Listed below are the change in volume per atom, distance to the site's neighbours and density of states near the Fermi level of 13 point defects in crystals that contain germanium. All values were calculated at the PBEsol level, with the unnamed plane-wave code used throughout.

| crystal | crystal structure | defect | change in volume (%) | mean distance to neighbours (Å) | DOS within 0.4 eV of the Fermi level (states/eV per atom) |
|---|---|---|---|---|---|
| SiGe6Sn | R3m | C-doped, cell of 32 atoms | -3.5 | 2.1068 | 0.100 |
| SiGe2Sn | R3m | B-doped, cell of 32 atoms | -2.7 | 2.1982 | 0.101 |
| Si3Ge2C | Cm | 12.5% As | 0.3 | 2.3938 | 0.142 |
| Ge5Sn | C2/m | 16.7% As | -0.6 | 2.5205 | 0.123 |
| NiGe | Pnma | 12.5% Fe | -0.4 | 2.5337 | 0.365 |
| ThNi2Ge2 | I4/mmm | 5.56% Sb, +0.75% biaxial strain in the (001) plane | 0.7 | 2.5691 | 0.625 |
| Ni2Ge | P6_3/mmc | Sb-doped, cell of 36 atoms | 1.6 | 2.5702 | 0.579 |
| Ni3PtSi2Ge2 | Pm | 16.7% Cu | 1.4 | 2.6366 | 0.327 |
| Ta2W3Si8Ge2 | Fmm2 | 25% Bi | 2.6 | 2.7398 | 0.261 |
| W3MoSi4Ge4 | I4mm | 5% In | 1.0 | 2.7405 | 0.205 |
| Pt2SiGe | Pm | 12.5% Sb | 1.7 | 2.7715 | 0.289 |
| TiSiGe | Fdd2 | 12.5% Zr | 2.1 | 2.7778 | 0.354 |
| Sc5Ge3 | P6_3/mcm | Sn-doped, cell of 32 atoms | 1.3 | 3.0241 | 0.677 |

Among the crystals listed, the change in volume per atom is largest for Ta2W3Si8Ge2 with 25% Bi, at 2.6 %, and smallest for C-doped SiGe6Sn, at -3.5 %. A larger distance to the site's neighbours is, in most cases, accompanied by a larger change in volume per atom. Sn-doped Sc5Ge3 goes against this: its distance to the site's neighbours is larger than that of Ta2W3Si8Ge2 with 25% Bi (3.0241 Å against 2.7398 Å), yet its change in volume per atom is smaller (1.3 % against 2.6 %). An exception is likewise recorded for W3MoSi4Ge4 with 5% In relative to Sb-doped Ni2Ge. The larger distance to the site's neighbours belongs to W3MoSi4Ge4 with 5% In, at 2.7405 Å against 2.5702 Å, yet a change in volume per atom of 1.0 % is obtained for W3MoSi4Ge4 with 5% In, which is smaller than the 1.6 % of Sb-doped Ni2Ge. Averaged over the 3 crystals that contain tin, the change in volume per atom is -2.3 %. For the remaining crystals, the average is 1.2 %.